Calculated values of shear modulus and density of states near the Fermi level across crystals that contain sulfur

This table summarises the shear modulus and density of states near the Fermi level of 13 crystals that contain sulfur. Each value comes from a PBE+D3(BJ) calculation run in VASP.

| crystal | structure | shear modulus (GPa) | DOS within 0.2 eV of the Fermi level (states/eV per atom) |
|---|---|---|---|
| InS | P6_3/mmc | 16.3 | 0.486 |
| Sn2Se3S | P3m1 | 20.5 | 0.409 |
| GaS | P6_3/mmc | 22.1 | 0.372 |
| Sn2SeS3 | P3m1 | 22.2 | 0.361 |
| GeSeS | P2/m | 23.0 | 0.129 |
| PtSnSe2S2 | C2/m | 23.8 | 0.057 |
| HfPtSe3S | P3m1 | 28.4 | 0.106 |
| Re2Se3S | P3m1 | 33.0 | 0.717 |
| Ti2SeS3 | P3m1 | 33.5 | 0.223 |
| TaWSe3S | P3m1 | 35.8 | 0.439 |
| TaWS4 | P-6m2 | 39.2 | 0.385 |
| NbS2 | CdI2 type | 41.9 | 0.543 |
| MoS2 | R-3m | 50.0 | 0.340 |

There is no obvious connection between the shear modulus and the density of states near the Fermi level of these crystals.